**Films with (110) faces: work function, maximum atomic spin moment, density of states near the Fermi level and surface energy**

Below, 9 films with (110) faces are compared by their work function, maximum atomic spin moment, density of states near the Fermi level and surface energy. Every entry is a calculated result, obtained with PBEsol in Quantum ESPRESSO.

| crystal | crystal structure | film | work function (eV) | max. spin moment of an atom (μB) | DOS within 0.2 eV of the Fermi level (states/eV per atom) | surface energy (J/m²) |
|---|---|---|---|---|---|---|
| NiMoSi(110) | half-Heusler | 5.9 Å | 4.82 | 0.5 | 0.827 | 1.99 |
| Co(110) | fcc | 7.4 Å | 4.47 | 1.9 | 1.071 | 2.90 |
| Co2CuPt(110) | Pmmm | 4.2 Å | 5.28 | 1.9 | 1.066 | 1.98 |
| HfTiCrN3(110) | I4mm | 6.5 Å | 2.89 | 2.4 | 0.278 | 1.37 |
| MnAl2Fe(110) | P4/mmm | 4.0 Å | 4.63 | 2.8 | 0.723 | 2.05 |
| FeCo4(110) | I4/mmm | 6.9 Å | 4.75 | 2.9 | 1.137 | 2.93 |
| Fe2CoNi(110) | P4/mmm | 8.1 Å | 4.87 | 2.9 | 0.775 | 2.24 |
| Fe2Ni3Ru(110) | P4/mmm | 7.1 Å | 4.81 | 2.9 | 1.118 | 2.77 |
| TiMnGa2(110) | Pmmm | 4.4 Å | 4.51 | 3.1 | 0.972 | 1.54 |

The density of states near the Fermi level does not follow the maximum atomic spin moment in any evident way. The mean maximum atomic spin moment is 2.9 μB for the 4 crystals that contain iron. It is 2.0 μB for all other crystals in the table.